This section reports calculated defect formation energy, maximum shift of a host atom and outward shift of the neighbours for 10 silver vacancies. All values were obtained with PET-OMat-S as implemented in UPET.

```
crystal    crystal structure                                                               defect  defect formation energy (eV)  max. shift of a host atom (Å)  mean outward shift of neighbours (Å)
SrNiAgAs2              I-4m2  Ag vacancy, +2% biaxial strain in the (001) plane, cell of 24 atoms                         -0.52                            0.4                                 -0.36
AlAgSe2                I-42d                                         Ag vacancy, cell of 31 atoms                          0.35                            0.2                                 -0.15
Ta2AgSb3               P-4m2                                         Ag vacancy, cell of 23 atoms                          0.14                            0.1                                 -0.07
K2AgBi                  Cmcm                                         Ag vacancy, cell of 31 atoms                          0.69                            0.1                                 -0.06
AgCl               rock salt                                         Ag vacancy, cell of 31 atoms                          0.08                            0.1                                  0.10
AgI                    I-4m2  Ag vacancy, +3% biaxial strain in the (001) plane, cell of 31 atoms                          0.28                            0.1                                 -0.02
Li2AgSn              Heusler                                         Ag vacancy, cell of 31 atoms                          0.64                            0.1                                 -0.07
InAg3                  P-3m1                         Ag vacancy (next to 12 Ag), cell of 35 atoms                          0.80                            0.1                                 -0.03
Ag5Au3                 P-6m2                           Ag vacancy (site 2 of 3), cell of 23 atoms                          0.68                            0.0                                 -0.03
CaAg               CsCl type                                         Ag vacancy, cell of 31 atoms                          0.11                            0.0                                  0.00
```

The outward shift of the neighbours ranges from -0.36 Å for the Ag vacancy in SrNiAgAs2 to 0.10 Å for the Ag vacancy in AgCl. In general, the maximum shift of a host atom is smaller where the outward shift of the neighbours is larger, with some exceptions. The tendency does not hold for the Ag vacancy in AgCl and the Ag vacancy in Ag5Au3: with 0.10 Å the outward shift of the neighbours of the Ag vacancy in AgCl is larger than the -0.03 Å of the Ag vacancy in Ag5Au3, while the maximum shift of a host atom of the Ag vacancy in AgCl, 0.1 Å, is larger than that of the Ag vacancy in Ag5Au3, 0.0 Å. Defect energies are stated for neutral defects, with atoms exchanged with the pure elements.